The table below lists the lattice parameter a, formation energy and density of 11 crystals of the NiAs type. All values were calculated with WC in SIESTA.

| crystal | a (Å) | formation energy (eV/atom) | density (g/cm³) |
|---|---|---|---|
| BP | 3.07 | 0.632 | 3.372 |
| SiC | 2.87 | 0.475 | 3.914 |
| SiGe | 3.80 | 0.297 | 4.607 |
| MnBi | 4.26 | 0.279 | 9.753 |
| GeSn | 4.07 | 0.153 | 6.475 |
| GeTe | 4.14 | −0.051 | 6.126 |
| AuSn | 4.36 | −0.126 | 11.388 |
| InAu | 4.27 | −0.141 | 11.649 |
| ZrSi | 3.70 | −0.527 | 4.910 |
| ZnS | 3.59 | −0.550 | 4.933 |
| MoP | 3.21 | −0.686 | 7.356 |

As a rule, crystals with a higher density also have a larger lattice parameter a, though the tendency is not strict. One exception is MoP. Its density is higher than that of SiGe (7.356 g/cm³ against 4.607 g/cm³), yet its lattice parameter a is smaller (3.21 Å against 3.80 Å). The largest lattice parameter a in the table belongs to AuSn (4.36 Å). The smallest lattice parameter a belongs to SiC (2.87 Å).